## Degree of spin polarisation near the Fermi level, Fermi velocity and mean nearest-neighbour distance for crystals of space group R-3m

This section collects degree of spin polarisation near the Fermi level, Fermi velocity and mean nearest-neighbour distance for 8 crystals of space group R-3m. All values are my own PBE results from the unnamed code.

```
crystal	degree of spin polarisation (%)	mean Fermi velocity (×10⁵ m/s)	mean nearest-neighbour distance (Å)
MnPd	54	4.90	2.6981
CoPt	66	3.86	2.6599
AlCoCu2	41	3.84	2.5768
CoCu	64	3.62	2.5014
CoRh	34	3.49	2.6131
FeCo	64	2.87	2.5139
Ni3Ir	43	2.36	2.5204
NaFeO2	2	1.13	2.1578
```

Of all entries, MnPd shows the largest mean nearest-neighbour distance (2.6981 Å) and NaFeO2 the smallest (2.1578 Å). Crystals with a larger mean nearest-neighbour distance mostly have a higher Fermi velocity as well. Ni3Ir goes against this. Its mean nearest-neighbour distance is larger than that of CoCu (2.5204 Å against 2.5014 Å), yet its Fermi velocity is lower (2.36 ×10⁵ m/s against 3.62 ×10⁵ m/s).